### Crystals that contain germanium: estimated Vickers hardness, longitudinal speed of sound and transverse speed of sound

This table contains 8 crystals that contain germanium and their estimated Vickers hardness, longitudinal speed of sound and transverse speed of sound, each calculated with SevenNet-l3i5 in SevenNet.

```
crystal,structure,estimated Vickers hardness (GPa),longitudinal speed of sound (km/s),transverse speed of sound (km/s)
SiGe,Pmm2,5.88,5.86,3.2
SiGe,P3m1,5.81,5.86,3.2
SiGe,wurtzite,5.82,5.69,3.2
SiGe2,Pmn2_1,5.35,5.32,2.9
SiGe9,Imm2,4.46,4.65,2.5
GeSn,wurtzite,2.50,3.78,1.7
GeSn,zinc blende,2.35,3.71,1.7
GeSn,Pmma,2.16,3.64,1.6
```

Crystals that contain silicon, 5 in number, average a transverse speed of sound of 3.0 km/s. The rest average 1.7 km/s. The transverse speed of sound and the longitudinal speed of sound generally rise together across the table.